**Calculated formation energy, volume per atom and net spin moment per atom for crystals that contain tungsten**

Here are 9 crystals that contain tungsten with their formation energy, volume per atom and net spin moment per atom. These values come from PBE+D3(BJ) calculations run in VASP 6.6.1. A word of caution: this kind of calculation says nothing about whether each crystal can actually be made, and some are known only on paper.

```
crystal       structure  formation energy (eV/atom)  volume per atom (Å³)  net moment per atom (μB)
V3WTeSe7           P3m1                     -0.6003                  20.0                     0.215
V3WS8              Imm2                     -0.9725                  16.7                     0.141
V2WMoS8           P-6m2                     -0.9840                  16.9                     0.126
VWS4                R3m                     -0.9709                  16.8                     0.115
VW2MoS8           P-6m2                     -0.9733                  17.1                     0.066
VW3Se2S6           P3m1                     -0.8541                  17.7                     0.063
VW3S8             P-6m2                     -0.9585                  17.2                     0.060
Nb2ReWS8           P3m1                     -0.9117                  17.9                     0.042
Re2W2Te3SeS4         Pm                     -0.3378                  20.0                     0.022
```

- Looking down the columns, crystals with a higher formation energy usually also show a larger volume per atom.
- For V3WS8 and V2WMoS8, the formation energy is -0.9725 eV/atom and -0.9840 eV/atom, and the volume per atom is 16.7 Å³ and 16.9 Å³. Here the crystal with the higher formation energy has the smaller volume per atom, against the tendency.
- The 3 crystals that contain selenium have a mean formation energy of -0.5974 eV/atom, and the rest have a mean of -0.9618 eV/atom.
- The highest formation energy in the table belongs to Re2W2Te3SeS4 (-0.3378 eV/atom). The lowest belongs to V2WMoS8 (-0.9840 eV/atom).